Zinc vacancies: outward shift of the neighbours and maximum shift of a host atom

This table covers 12 zinc vacancies. It shows outward shift of the neighbours and maximum shift of a host atom. Each value is a SevenNet-l3i5 result from SevenNet 0.13.0.

```json
[
  {"crystal": "ZnS", "crystal structure": "wurtzite", "defect": "Zn vacancy, cell of 35 atoms", "mean outward shift of neighbours (Å)": -0.08, "max. shift of a host atom (Å)": 0.089},
  {"crystal": "Zn5Se2S3", "crystal structure": "Cm", "defect": "Zn vacancy (site 5 of 5), cell of 29 atoms", "mean outward shift of neighbours (Å)": 0.01, "max. shift of a host atom (Å)": 0.115},
  {"crystal": "Zn3Cd2SeS4", "crystal structure": "R3m", "defect": "Zn vacancy (next to 4 S), cell of 39 atoms", "mean outward shift of neighbours (Å)": -0.02, "max. shift of a host atom (Å)": 0.130},
  {"crystal": "MgZnO2", "crystal structure": "R-3m", "defect": "Zn vacancy, +2.4% biaxial strain in the (0001) plane, cell of 27 atoms", "mean outward shift of neighbours (Å)": 0.14, "max. shift of a host atom (Å)": 0.149},
  {"crystal": "Zn2Cd3SeS4", "crystal structure": "R3m", "defect": "Zn vacancy (next to 3 S and 1 Se), cell of 29 atoms", "mean outward shift of neighbours (Å)": 0.03, "max. shift of a host atom (Å)": 0.226},
  {"crystal": "Zn5CdO6", "crystal structure": "Pmm2", "defect": "Zn vacancy (site 2 of 3), cell of 23 atoms", "mean outward shift of neighbours (Å)": 0.20, "max. shift of a host atom (Å)": 0.244},
  {"crystal": "ZnTe", "crystal structure": "I-4m2", "defect": "Zn vacancy, +1.6% biaxial strain in the (001) plane, cell of 31 atoms", "mean outward shift of neighbours (Å)": -0.25, "max. shift of a host atom (Å)": 0.247},
  {"crystal": "Zn2SeS", "crystal structure": "P-4m2", "defect": "Zn vacancy, cell of 31 atoms", "mean outward shift of neighbours (Å)": -0.14, "max. shift of a host atom (Å)": 0.256},
  {"crystal": "ZnHgS2", "crystal structure": "P3m1", "defect": "Zn vacancy (site 2 of 3), cell of 35 atoms", "mean outward shift of neighbours (Å)": 0.12, "max. shift of a host atom (Å)": 0.257},
  {"crystal": "LiZn3CdPt3", "crystal structure": "P-4m2", "defect": "Zn vacancy (next to 4 Cd, 4 Pt and 4 Zn), cell of 31 atoms", "mean outward shift of neighbours (Å)": -0.06, "max. shift of a host atom (Å)": 0.284},
  {"crystal": "Zn3Te2Se", "crystal structure": "I-4m2", "defect": "Zn vacancy (next to 2 Se and 2 Te), cell of 29 atoms", "mean outward shift of neighbours (Å)": -0.18, "max. shift of a host atom (Å)": 0.326},
  {"crystal": "MgZn7O8", "crystal structure": "P3m1", "defect": "Zn vacancy (site 6 of 7), cell of 47 atoms", "mean outward shift of neighbours (Å)": 0.39, "max. shift of a host atom (Å)": 0.644}
]
```

No clear link between maximum shift of a host atom and outward shift of the neighbours appears here. By maximum shift of a host atom, the Zn vacancy in Zn5CdO6 and the Zn vacancy in ZnTe are almost equal (0.244 Å and 0.247 Å). By outward shift of the neighbours, they are not: 0.20 Å against −0.25 Å.